In this section we compare 9 crystals that contain phosphorus. With rev-vdW-DF2 in VASP 6.6.1, we calculate their mean nearest-neighbour distance and formation energy, which the table lists.

```json
[
  {"crystal": "AlB2PN2", "structure": "P3m1", "mean nearest-neighbour distance (Å)": 1.726, "formation energy (eV/atom)": -0.72},
  {"crystal": "AlB5P6", "structure": "Amm2", "mean nearest-neighbour distance (Å)": 1.890, "formation energy (eV/atom)": 0.11},
  {"crystal": "AlBP2", "structure": "P-6m2", "mean nearest-neighbour distance (Å)": 2.104, "formation energy (eV/atom)": 0.41},
  {"crystal": "FeCoP2S6", "structure": "C2", "mean nearest-neighbour distance (Å)": 2.114, "formation energy (eV/atom)": -0.33},
  {"crystal": "PtSnP2Se6", "structure": "C2", "mean nearest-neighbour distance (Å)": 2.306, "formation energy (eV/atom)": -0.14},
  {"crystal": "VWP2Cl2", "structure": "P-6m2", "mean nearest-neighbour distance (Å)": 2.490, "formation energy (eV/atom)": -0.10},
  {"crystal": "Al3Sb3As4P2", "structure": "Cm", "mean nearest-neighbour distance (Å)": 2.498, "formation energy (eV/atom)": -0.16},
  {"crystal": "CrPI", "structure": "P-6m2", "mean nearest-neighbour distance (Å)": 2.531, "formation energy (eV/atom)": -0.09},
  {"crystal": "BaSnPCl", "structure": "R3m", "mean nearest-neighbour distance (Å)": 2.943, "formation energy (eV/atom)": -1.24}
]
```

For this set of crystals, knowing the formation energy tells us little about the mean nearest-neighbour distance. At 0.41 eV/atom, the formation energy of AlBP2 is the highest formation energy in the table. The lowest formation energy belongs to BaSnPCl, with −1.24 eV/atom.